### Maximum zone-centre phonon frequency without LO shift, volume per atom and isotopically pure lattice thermal conductivity at 300 K of crystals of space group R-3m

Using PBEsol in VASP, maximum zone-centre phonon frequency without LO shift, volume per atom and isotopically pure lattice thermal conductivity at 300 K were calculated for 12 crystals of space group R-3m, and the table gives the results. Mean atomic masses are taken from the formula and are not results of the calculations.

| crystal | max. phonon at Γ, no LO shift (cm⁻¹) | volume per atom (Å³) | mean atomic mass (u) | lattice thermal conductivity at 300 K, single isotopes (W/(m K)) |
|---|---|---|---|---|
| ZnSiN2 | 722 | 8.56 | 30.37 | 13 |
| GaAl3N4 | 807 | 8.56 | 25.84 | 19 |
| ScAl2InN4 | 719 | 10.09 | 33.72 | 11 |
| Sc3AlN4 | 695 | 10.48 | 27.23 | 21 |
| GaInN2 | 562 | 10.98 | 53.14 | 5 |
| Sc3InN4 | 634 | 11.54 | 38.21 | 12 |
| Mg2PI | 304 | 23.14 | 51.62 | 2 |
| Ba2CuClO2 | 645 | 24.23 | 67.61 | 3 |
| RbYS2 | 269 | 26.42 | 59.62 | 4 |
| Ca2PI | 255 | 28.63 | 59.51 | 2 |
| Sr2PBr | 234 | 30.80 | 71.53 | 2 |
| Sr2PI | 224 | 33.44 | 83.28 | 2 |

A mean isotopically pure lattice thermal conductivity at 300 K of 17 W/(m K) belongs to the 3 crystals that contain aluminium. For the remaining crystals it is 5 W/(m K). The isotopically pure lattice thermal conductivity at 300 K and the volume per atom tend to move in opposite directions: a crystal whose isotopically pure lattice thermal conductivity at 300 K is higher usually has a smaller volume per atom. Compare Sc3AlN4 with ZnSiN2: Sc3AlN4 has the higher isotopically pure lattice thermal conductivity at 300 K, 21 W/(m K) against 13 W/(m K), and still its volume per atom (10.48 Å³) is larger than that of ZnSiN2 (8.56 Å³).